We calculated the surface energy and electron affinity of 10 films with (010) faces with PBEsol in VASP, and the results are listed below.

| crystal | crystal structure | film | surface energy (J/m²) | electron affinity (eV) |
|---|---|---|---|---|
| Zn2CdHgS4(010) | Cm | 5.9 Å | 0.350 | 4.03 |
| NaNO2(010) | Imm2 | 10.8 Å | 0.345 | 4.30 |
| MgZn3O4(010) | Cm | 4.9 Å | 1.187 | 3.96 |
| ZrTiO4(010) | Pc | 5.0 Å | 0.827 | 4.43 |
| Zn2SiO4(010) | Pbam | 9.4 Å | 0.994 | 3.67 |
| Si5C3(010) | Cm | 6.4 Å | 1.269 | 4.77 |
| Ag4TeSe(010) | Pc | 4.3 Å | 0.390 | 3.66 |
| Na2Zn2S3(010) | P2_1/c | 7.1 Å | 0.382 | 2.43 |
| MgGeN2(010) | Pna2_1 | 10.0 Å | 1.810 | 3.36 |
| HfTiSe4(010) | Pc | 6.5 Å | 0.396 | 5.01 |

The electron affinity ranges from 2.43 eV for Na2Zn2S3(010) up to 5.01 eV for HfTiSe4(010). In this table, the electron affinity and the surface energy show no clear relation to each other. Compare Zn2SiO4(010) with Ag4TeSe(010): the electron affinity is almost equal, 3.67 eV against 3.66 eV, while the surface energy is 0.994 J/m² against 0.390 J/m². On average, the electron affinity is 3.52 eV for the 4 crystals that contain zinc and 4.25 eV for the rest.